The table below lists the ionisation energy, band gap and electron affinity of 6 films that contain oxygen, calculated with AM05 in SIESTA. The structures used here come from an earlier relaxation with HSE06, not with the method used for these values.

```
crystal        crystal structure    film  ionisation energy (eV)  band gap (eV)  electron affinity (eV)
GeO2(10-11)               P3_121   6.9 Å                    7.50            1.8                   5.697
CaMoO4(101)               I4_1/a  14.2 Å                    5.85            3.6                   2.215
YVO4(101)                 I4_1/a   9.1 Å                    5.82            3.2                   2.657
AlAgO2(10-10)           P6_3/mmc  12.5 Å                    5.25            1.2                   4.029
LaZnPO(101)               P4/nmm   3.6 Å                    3.83            1.8                   2.035
Sr3SiO(001)                 Pnma   3.5 Å                    1.32            0.3                   1.000
```

There is a general tendency for the ionisation energy and the electron affinity to rise together, though not in every case. CaMoO4(101) and AlAgO2(10-10) go against this. The ionisation energy of CaMoO4(101) is higher (5.85 eV against 5.25 eV), but its electron affinity is smaller than that of AlAgO2(10-10) (2.215 eV against 4.029 eV). GeO2(10-11) has the highest ionisation energy in the table, 7.50 eV, and Sr3SiO(001) the lowest, 1.32 eV.